Using the unnamed code and PBEsol, the basal-plane lattice thermal conductivity at 300 K and band gap were calculated for 9 crystals that contain sulfur. The results are tabulated below.

| crystal | structure | basal-plane lattice thermal conductivity at 300 K (W/(m K)) | band gap (eV) |
|---|---|---|---|
| MgZn3S4 | P3m1 | 20 | 2.217 |
| Zn2SeS | I-42d | 17 | 1.621 |
| MgZn3SeS3 | P3m1 | 14 | 1.608 |
| MgS | P4_2/mnm | 13 | 3.278 |
| Mg3Zn3Se2S4 | P3m1 | 12 | 1.700 |
| CdZnS2 | I-42d | 12 | 1.430 |
| Pb3SeS2 | P-3m1 | 1 | 0.179 |
| Pb8Te4SeS3 | R-3m | 1 | 0.402 |
| Hg5Se4S | R3m | 1 | 0.000 |

In general, the band gap rises with the basal-plane lattice thermal conductivity at 300 K, though not in every case. A case that does not fit is the comparison of Zn2SeS (basal-plane lattice thermal conductivity at 300 K 17 W/(m K), band gap 1.621 eV) with MgS (basal-plane lattice thermal conductivity at 300 K 13 W/(m K), band gap 3.278 eV), where the higher basal-plane lattice thermal conductivity at 300 K is accompanied by a smaller band gap.

These results do not indicate whether every crystal listed can be made. Some of them exist only on paper.